### Density, formation energy and mean nearest-neighbour distance across a set of crystals of space group P3m1

Here are 11 crystals of space group P3m1 with their density, formation energy and mean nearest-neighbour distance. Every value comes from an r2SCAN+D3(BJ) calculation in the unnamed plane-wave code.

```
crystal     density (g/cm³)  formation energy (eV/atom)  mean nearest-neighbour distance (Å)
ZrWMoO8                4.73                      −2.586                                 1.79
Nb2SeS3                4.94                      −1.202                                 2.49
HfSnSe2S2              5.94                      −1.113                                 2.60
AlAgS2                 4.58                      −0.910                                 2.40
AlAgSe2                5.79                      −0.642                                 2.53
Sc3B5N8                3.11                      −0.515                                 1.76
Sn4Se7S                5.66                      −0.460                                 2.67
GaInP2                 4.52                      −0.394                                 2.40
AlAgTe2                6.12                      −0.277                                 2.74
Hg3Te2Se               7.88                      −0.182                                 2.74
Ga2In2AsN3             6.27                      −0.153                                 2.08
```

The series AlAgS2 2.40 Å, AlAgSe2 2.53 Å, AlAgTe2 2.74 Å shows the mean nearest-neighbour distance rising at each step down the group. As the density goes up, the mean nearest-neighbour distance mostly goes up with it. The trend fails for Ga2In2AsN3 and Sn4Se7S. Ga2In2AsN3 leads in density, 6.27 g/cm³ to 5.66 g/cm³, and yet its mean nearest-neighbour distance of 2.08 Å is smaller than the 2.67 Å of Sn4Se7S. A further case that does not fit is ZrWMoO8 against GaInP2. Here ZrWMoO8 has the higher density, 4.73 g/cm³ to 4.52 g/cm³, but its mean nearest-neighbour distance is smaller, 1.79 Å to 2.40 Å.